The table below lists maximum atomic spin moment and density of states near the Fermi level for 8 films that contain nickel, all calculated with PBEsol in FLEUR MaX-R8.1. Before these calculations, the crystal structures were relaxed with a different method, LDA.

| crystal | crystal structure | film | max. spin moment of an atom (μB) | DOS within 0.2 eV of the Fermi level (states/eV per atom) |
|---|---|---|---|---|
| MnZn2Ni(110) | P4/mmm | 7.4 Å | 3.113 | 0.7 |
| Fe2CoNi(110) | P4/mmm | 6.8 Å | 2.736 | 1.2 |
| CoNi2CuPt2(001) | – | 12 Å, Co at the surface | 1.788 | 1.3 |
| MnFe2Ni(110) | P4/mmm | 3.4 Å | 2.983 | 1.4 |
| Fe2Ni5(111) | – | 14 Å, Fe at the surface | 2.304 | 1.4 |
| Ni5Pd2(111) | – | 14 Å, Pd at the surface | 0.732 | 1.4 |
| Ni2CuPt2Ir(001) | – | 12 Å, Ir at the surface | 0.424 | 1.4 |
| Ni5Ru2(111) | – | 14 Å, Ru at the surface | 0.608 | 1.5 |

The maximum atomic spin moment and the density of states near the Fermi level tend to move in opposite directions: where the maximum atomic spin moment is larger, the density of states near the Fermi level is mostly lower. The tendency does not hold for MnFe2Ni(110) and CoNi2CuPt2(001). The maximum atomic spin moment is 2.983 μB for MnFe2Ni(110) and 1.788 μB for CoNi2CuPt2(001), while the density of states near the Fermi level is 1.4 states/eV per atom and 1.3 states/eV per atom respectively, so the density of states near the Fermi level of MnFe2Ni(110) is higher.